The table lists the outward shift of the neighbours, maximum shift of a host atom and defect formation energy of 12 lithium vacancies, calculated at the PBE level with GPAW.

| crystal | crystal structure | defect | mean outward shift of neighbours (Å) | max. shift of a host atom (Å) | defect formation energy (eV) |
|---|---|---|---|---|---|
| Li3Bi | Fm-3m | Li vacancy (next to 4 Bi and 4 Li), cell of 31 atoms | −0.39 | 0.797 | 0.886 |
| SrLi4 | P6_3/mmc | Li vacancy (next to 12 Li), cell of 29 atoms | −0.08 | 0.317 | 0.338 |
| NaLiS2 | P3m1 | Li vacancy (site 2 of 4), cell of 47 atoms | 0.14 | 0.203 | 2.222 |
| Li4BrCl3 | Cmmm | Li vacancy (next to 1 Br and 5 Cl), cell of 31 atoms | 0.08 | 0.194 | 4.312 |
| Li2BrCl | R-3m | Li vacancy, cell of 27 atoms | 0.09 | 0.157 | 3.924 |
| Li2InPd | F-43m | Li vacancy (next to 4 In and 4 Li), cell of 31 atoms | −0.14 | 0.156 | 0.732 |
| Li2ZnSi3 | P3m1 | Li vacancy (10-fold site), cell of 23 atoms | −0.04 | 0.119 | 0.811 |
| NaLiSc2Te4 | P4/mmm | Li vacancy, cell of 31 atoms | 0.00 | 0.093 | 2.244 |
| LiBr | rock salt | Li vacancy, cell of 53 atoms | 0.08 | 0.082 | 3.985 |
| Li4ZnCd3As4 | P-43m | Li vacancy (4-fold site), cell of 23 atoms | 0.01 | 0.077 | 1.573 |
| Na3LiI4 | P-43m | Li vacancy, cell of 31 atoms | 0.06 | 0.059 | 3.684 |
| LiZn3 | P6_3/mmc | Li vacancy, cell of 23 atoms | −0.05 | 0.055 | 0.448 |

Among the crystals considered, the Li vacancy in Li3Bi has the largest maximum shift of a host atom (0.797 Å), while the Li vacancy in LiZn3 has the smallest (0.055 Å). Within this table, no clear relation between the outward shift of the neighbours and the maximum shift of a host atom is apparent.